The table below lists the formation energy, density and volume per atom of 8 crystals that contain tantalum, as calculated with PET-OMAD-S in UPET 0.3.1. No calculation is involved in the mean atomic mass, which is determined by the formula.

| crystal | structure | formation energy (eV/atom) | mean atomic mass (u) | density (g/cm³) | volume per atom (Å³) |
|---|---|---|---|---|---|
| Li4Hf2TaV | Pmm2 | 0.4181 | 77 | 7.19 | 17.81 |
| TaVGe | P4/nmm | -0.4347 | 102 | 11.32 | 14.89 |
| TaSi | Pnma | -0.5309 | 105 | 11.54 | 15.04 |
| Ta2GaC | P6_3/mmc | -0.5826 | 111 | 13.15 | 14.01 |
| TaMo4 | R-3m | 0.3352 | 113 | 11.57 | 16.21 |
| Ta3As5 | P4/mmm | -0.0576 | 115 | 11.46 | 16.62 |
| Ta4Ge3 | R3m | -0.0131 | 135 | 13.31 | 16.78 |
| TaNbW12 | Cmmm | -0.0159 | 177 | 18.46 | 15.94 |

In general, the volume per atom is larger where the formation energy is higher. This does not hold for TaVGe compared with TaSi. With a higher formation energy, -0.4347 eV/atom versus -0.5309 eV/atom, TaVGe nonetheless has a smaller volume per atom, 14.89 Å³ versus 15.04 Å³. The formation energies range from -0.5826 eV/atom for Ta2GaC to 0.4181 eV/atom for Li4Hf2TaV.